### The density and transverse speed of sound of crystals that contain hafnium

We look at the density and transverse speed of sound of 8 crystals that contain hafnium. The numbers are calculated, not measured. The method is SevenNet-l3i5, and the program is SevenNet 0.13.0. Note the difference in origin: the mean atomic mass is set by the formula, while the other values are calculated.

| crystal | structure | density (g/cm³) | mean atomic mass (u) | transverse speed of sound (km/s) |
|---|---|---|---|---|
| HfWN2 | P-6m2 | 14.370 | 97.6 | 2.66 |
| Zr3Hf3O2 | P321 | 9.739 | 105.1 | 2.19 |
| HfV2MoN4 | P2/m | 9.000 | 54.0 | 3.36 |
| BaSrHf2O6 | Cmmm | 7.770 | 67.8 | 3.47 |
| HfTiGaCuO6 | R3 | 6.882 | 45.6 | 2.26 |
| Ba4Zr3HfO12 | Im-3m | 6.489 | 59.7 | 3.74 |
| Sr4ZrHfO8 | P2/m | 5.804 | 53.4 | 3.09 |
| HfZnF6 | Fm-3m | 4.457 | 44.7 | 2.59 |

There is no clear tendency linking the density to the transverse speed of sound here.